Crystals of space group Imm2 that contain arsenic: calculated band gaps

Here we look at 11 crystals of space group Imm2 that contain arsenic. Their band gaps, given in the table, come from calculations with LDA carried out in Quantum ESPRESSO. The calculations were done on structures relaxed beforehand with a separate method, PBEsol. The mean atomic mass in the table is not a result of the calculations but follows directly from the formula.

```
crystal,mean atomic mass (u),band gap (eV)
La2GaPt2As,135,0.00
GaIn2SbAs2,95,0.00
TaNbAsP,95,0.00
La2GaNi2As,90,0.00
GaIn2As2N,77,0.00
Al2InAs3,66,0.87
Ga2InAsP2,65,0.53
Al3SbAs2,59,1.00
AlGa2InAsP3,56,0.74
Al3As2P,44,1.32
Al3AsP2,36,1.36
```

Averaging the band gap over the 5 crystals that contain aluminium gives 1.06 eV, compared with 0.09 eV for the rest. As a rule, though not without exceptions, a larger band gap goes together with a lower mean atomic mass in this table. A case that runs against it is Al2InAs3, whose band gap of 0.87 eV exceeds the 0.53 eV of Ga2InAsP2, while its mean atomic mass of 66 u is higher than the value for Ga2InAsP2, 65 u.

It should be kept in mind that such calculations cannot tell us whether every one of these crystals can be made. Some are known only on paper.